The following 7 crystals that contain tellurium are listed with their effective hole mass, minimum direct gap and effective electron mass, as calculated in PySCF with LDA. Geometry relaxation was done separately, with r2SCAN+rVV10. Mean atomic mass is fixed by the formula and is not a calculated quantity.

```
crystal            mean atomic mass (u)  hole mass (mₑ)  minimum direct gap (eV)  electron mass (mₑ)
Ge4TeSe3 (P2_1/m)                  81.9            0.46                      0.6                 0.2
Ge2TeSe (Pmc2_1)                   88.0            0.40                      0.7                 0.2
MoTeSe (P6_3mc)                   100.8            1.03                      1.2                 0.6
Mo4Te7Se (P3m1)                   113.0            1.38                      0.6                 0.8
MoTe2 (P6_3/mmc)                  117.0            1.31                      1.0                 0.5
GeBi3SbTe7 (P3m1)                 142.9            0.12                      0.4                 0.1
Pb4Bi4Te5Se5 (Pm)                 149.9            0.22                      0.5                 0.1
```

As a tendency, effective hole mass is larger in crystals whose effective electron mass is larger. Against the tendency: effective electron mass 0.6 mₑ for MoTeSe and 0.5 mₑ for MoTe2, effective hole mass 1.03 mₑ and 1.31 mₑ. The effective hole mass of MoTeSe is thus smaller despite its larger effective electron mass.